Crystals with the rock-salt structure: electron mean free path at 300 K and Poisson's ratio

The table lists electron mean free path at 300 K and Poisson's ratio for 13 crystals with the rock-salt structure. All values were calculated with PBEsol in the unnamed plane-wave code.

```
crystal,electron mean free path at 300 K (nm),Poisson's ratio
LaTe,6.0,0.332
LaSe,6.9,0.304
YS,5.1,0.302
InP,4.0,0.294
SnSb,10.3,0.292
LaS,8.0,0.288
ScSb,25.6,0.282
ScAs,27.7,0.245
TiN,4.3,0.241
ScP,30.5,0.238
YAs,28.9,0.232
YP,30.4,0.225
HfC,24.2,0.194
```

Of all crystals listed, LaTe has the highest Poisson's ratio (0.332) and HfC the lowest (0.194). A longer electron mean free path at 300 K tends to go with a lower Poisson's ratio. This is a tendency, not a strict rule. SnSb and TiN go against this tendency. SnSb has the longer electron mean free path at 300 K of the two (10.3 nm against 4.3 nm). Yet its Poisson's ratio is higher: 0.292 against 0.241. Averaged over the 3 crystals that contain lanthanum, the Poisson's ratio is 0.308. Over the remaining crystals it is 0.255. Consider ScP 0.238, ScAs 0.245, ScSb 0.282. Only one element differs, moving down a group, and the Poisson's ratio rises throughout.